Chlorine-doped crystals: calculated substitution energy and distance to the site's neighbours

For 11 chlorine-doped crystals, the substitution energy and distance to the site's neighbours were calculated with PET-MAD-S 1.6 using UPET 0.3.1, and the results are given below.

```
crystal      crystal structure                                                                 defect  substitution energy (eV)  mean distance to neighbours (Å)
ScS                       R-3m      Cl-doped, +3% biaxial strain in the (111) plane, cell of 32 atoms                       1.5                           2.7954
HfTaB2                  P4/mmm                                             Cl-doped, cell of 32 atoms                      -1.0                           2.5051
NiSbS                    P2_13                                             Cl-doped, cell of 24 atoms                       0.4                           2.5590
PdS                  NiAs type     Cl-doped, +2% biaxial strain in the (0001) plane, cell of 36 atoms                       0.0                           2.6955
Ti4TaAl2C3                 R3m                                             Cl-doped, cell of 40 atoms                       1.5                           2.2957
Ge2SeS3                      –                                      Cl-doped, sheet, cell of 36 atoms                      -1.1                           2.6880
ZrTe                   WC type                                             Cl-doped, cell of 36 atoms                       0.6                           2.8632
Zr2SN2                    C2/m  Cl-doped, +2.4% biaxial strain in the (11-20) plane, cell of 35 atoms                      -0.3                           3.2270
Zn3Hg3Se2S4               P3m1                                             Cl-doped, cell of 36 atoms                      -0.6                           2.8850
La2SeS                  P4/mmm                                             Cl-doped, cell of 32 atoms                       1.1                           3.1280
Y2C2IBr                      –                                      Cl-doped, sheet, cell of 24 atoms                      -0.4                           2.8156
```

Sorting by distance to the site's neighbours gives no clear order in substitution energy. Cl-doped ZrTe and Cl-doped Zn3Hg3Se2S4 have nearly the same distance to the site's neighbours, 2.8632 Å and 2.8850 Å, but clearly different substitution energy: 0.6 eV against -0.6 eV. Defect energies are for neutral defects, with atoms exchanged with the pure elements.